## Calculated maximum gap near the Fermi level, change in volume per atom and distance to the site's neighbours for point defects in crystals that contain oxygen

The table below lists the maximum gap near the Fermi level, change in volume per atom and distance to the site's neighbours of 19 point defects in crystals that contain oxygen. All values were calculated with r2SCAN in VASP.

```
crystal    crystal structure                      defect  max. gap near the Fermi level (eV)  change in volume (%)  mean distance to neighbours (Å)
WO3                ReO3 type                     4.17% N                                 0.4                  0.60                             1.93
AlAgO2              P6_3/mmc   P-doped, cell of 32 atoms                                 0.6                  6.14                             2.49
MgZnCdO3                  Cm                      25% Ag                                 0.6                 −1.10                             2.19
InAgO2                  R-3m  Ga-doped, cell of 28 atoms                                 0.7                 −2.92                             2.02
Y2TaNbO8                  C2                     12.5% P                                 0.8                  6.43                             1.98
YBi2ClO4              P4/mmm   S-doped, cell of 32 atoms                                 1.3                 −0.67                             3.57
BaZnSO                  Cmcm                    12.5% In                                 2.1                  2.25                             2.14
Mg7ZnO8                 P2/m   P-doped, cell of 32 atoms                                 2.2                  6.88                             2.32
MgGeO3                   R-3  Mn-doped, cell of 40 atoms                                 2.3                  1.05                             2.16
LiNbO2              P6_3/mmc                      25% Na                                 2.3                  3.55                             2.31
ZrHfO4                    Pc                     12.5% N                                 2.5                  1.74                             2.26
ZnO              zinc blende                       25% H                                 2.5                 −0.84                             1.94
Na6BrClO2              Fm-3m   S-doped, cell of 40 atoms                                 2.8                 −0.22                             3.06
ScAlIn2O6                 R3  Sn-doped, cell of 40 atoms                                 3.0                  3.52                             2.09
KLaO2                   R-3m                      25% Zr                                 3.4                 −6.31                             2.17
Al4GeO8                 C2/m  Cd-doped, cell of 26 atoms                                 3.5                  5.98                             2.18
CaAs2O6                P-31m  Ge-doped, cell of 27 atoms                                 4.3                  0.57                             1.89
ScAlO3                  Pnma                    12.5% Hf                                 5.1                  0.51                             2.23
MgO                rock salt   Y-doped, cell of 54 atoms                                 5.4                  4.32                             2.21
```

I looked for a link between maximum gap near the Fermi level and distance to the site's neighbours but found none that was clear in these data. Of all the crystals in the table, Y-doped MgO had the largest maximum gap near the Fermi level (5.4 eV), and WO3 with 4.17% N had the smallest maximum gap near the Fermi level (0.4 eV).